**Computed electron affinity and minimum direct gap for films that contain magnesium**

The table lists the calculated electron affinity and minimum direct gap of 10 films that contain magnesium, obtained with PBEsol in VASP.

```
crystal,crystal structure,film,electron affinity (eV),minimum direct gap (eV)
MgZn2O3(001),Immm,9.0 Å,5.0,0.767
Mg2Cd3O5(110),–,"9 Å, Mg at the surface",4.4,0.942
MgZn2Te2Se(010),Imm2,8.6 Å,3.9,1.491
MgHg2Te3(100),I-4m2,4.6 Å,3.8,1.478
MgAlGaO4(11-20),R3m,4.7 Å,3.7,2.799
MgHg2SeS2(11-20),P3m1,4.2 Å,3.7,2.279
MgSe(11-20),wurtzite,10.5 Å,3.5,2.770
MgZn2Te3(100),–,"11 Å, Te at the surface",3.4,1.952
MgSnO3(0001),R-3,9.4 Å,3.1,3.162
MgGeO2(001),Pnma,5.0 Å,3.0,3.443
```

In general, the electron affinity is smaller for crystals whose minimum direct gap is larger. Compared with MgZn2Te3(100), MgAlGaO4(11-20) has the larger minimum direct gap (2.799 eV against 1.952 eV), yet its electron affinity is larger, at 3.7 eV against 3.4 eV. The minimum direct gap ranges from 0.767 eV for MgZn2O3(001) to 3.443 eV for MgGeO2(001).